The table lists the basal-plane Drude plasma energy and volume per atom of 12 crystals of two elements, calculated with PBEsol in GPAW 26.7.0. The mean atomic mass is not a calculated result but follows from the formula.

```
crystal           mean atomic mass (u)  basal-plane Drude plasma energy (eV)  volume per atom (Å³)
GaAg3 (P-3m1)                       98                                   8.4                  16.6
LaC2 (I4/mmm)                       54                                   5.4                  16.5
Cu2Pd (I4/mmm)                      78                                   6.3                  12.5
NbAl2 (P6/mmm)                      49                                   4.6                  16.0
RhRu (P3m1)                        102                                   8.3                  13.5
LuAg2 (I4/mmm)                     130                                   5.2                  19.5
HfB2 (P6/mmm)                       67                                   4.8                   9.8
Al3Cu (I4/mmm)                      36                                  10.6                  14.9
CuPd3 (I4/mmm)                      96                                   5.4                  13.9
TiW2 (CdI2 type)                   139                                   6.2                  15.6
LiAg (P4/mmm)                       57                                   7.6                  15.2
AuPd (R-3m)                        152                                   6.1                  15.9
```

No clear link between volume per atom and basal-plane Drude plasma energy appears in these values. With volume per atom 16.6 Å³ for GaAg3 and 16.5 Å³ for LaC2, the two are close, yet their basal-plane Drude plasma energies differ clearly: 8.4 eV against 5.4 eV. Of all entries, Al3Cu has the highest basal-plane Drude plasma energy, at 10.6 eV, while NbAl2 has the lowest, at 4.6 eV.